Point defects in crystals that contain oxygen: computed gap between filled and empty levels and maximum atomic spin moment

The table lists the gap between filled and empty levels and maximum atomic spin moment of 18 point defects in crystals that contain oxygen, which we calculate with DD-RSH-CAM in VASP. Before these calculations, we relax the crystal structures with r2SCAN.

```
crystal	crystal structure	defect	gap between filled and empty levels (eV)	max. spin moment of an atom (μB)
MgO	rock salt	Cr-doped, cell of 54 atoms	5.8	3.7
Ga4CdO7	C2/c	Ni-doped, cell of 24 atoms	5.8	2.4
ZnO	wurtzite	Pt-doped, cell of 36 atoms	2.8	1.4
HfO2	P2_1/c	Na-doped, cell of 24 atoms	3.6	0.8
Ba2TaBiO6	R-3	W-doped, cell of 40 atoms	2.2	0.8
LiTaO3	R3c	Ba-doped, cell of 40 atoms	4.0	0.7
Al2O3	R-3c	Pt-doped, cell of 40 atoms	4.0	0.6
V2O5	Pmmn	Ru-doped, cell of 28 atoms	3.4	0.5
NbInO4	P2/c	Zn-doped, cell of 24 atoms	0.0	0.4
YAlO3	Pnma	Pb-doped, cell of 40 atoms	2.5	0.4
Mg2SiO4	Cmc2_1	Sb-doped, cell of 42 atoms	3.2	0.3
MgO2	Pa-3	12.5% B	4.2	0.3
LiNbO3	R3c	7.14% Te	1.8	0.2
In2Si2O7	Fd-3m	Zn-doped, cell of 44 atoms	0.0	0.2
In2CdO4	spinel	6.25% Mg	1.3	0.2
LaGaO3	R-3c	Hg-doped, cell of 30 atoms	0.0	0.1
InGaZnO4	R3m	Sr-doped, cell of 28 atoms	0.0	0.1
La3SO3	R-3	Sb-doped, cell of 28 atoms	0.6	0.0
```

In most cases a larger gap between filled and empty levels comes with a larger maximum atomic spin moment. A case that does not fit is the comparison of MgO2 with 12.5% B (gap between filled and empty levels 4.2 eV, maximum atomic spin moment 0.3 μB) with W-doped Ba2TaBiO6 (gap between filled and empty levels 2.2 eV, maximum atomic spin moment 0.8 μB), where the larger gap between filled and empty levels is accompanied by a smaller maximum atomic spin moment. Grouping the 4 crystals that contain indium gives a mean gap between filled and empty levels of 0.3 eV. Outside this group the mean is 3.1 eV.